Formation energy and lattice parameter a of crystals of space group I4mm that contain mercury

For 7 crystals of space group I4mm that contain mercury, the formation energy and lattice parameter a were calculated with PBE using VASP 6.6.1, and the results are collected below.

| crystal | formation energy (eV/atom) | a (Å) |
|---|---|---|
| Tl2Ni9Hg | 0.22 | 3.79 |
| LaAl3Hg | -0.40 | 4.44 |
| Mg2ZnHgO4 | -1.62 | 4.23 |
| Hg5Te2SeS2 | 0.04 | 4.17 |
| HgPb2TeS2 | -0.21 | 4.19 |
| La5Ga15Co4Hg | -0.49 | 4.34 |
| TlCo9HgPb | 0.47 | 3.79 |

In general, where the formation energy is higher, the lattice parameter a is smaller, with some exceptions. LaAl3Hg and Mg2ZnHgO4 go against this: LaAl3Hg has a formation energy of -0.40 eV/atom and Mg2ZnHgO4 one of -1.62 eV/atom, but the lattice parameter a is 4.44 Å for LaAl3Hg and 4.23 Å for Mg2ZnHgO4, so that of LaAl3Hg is larger.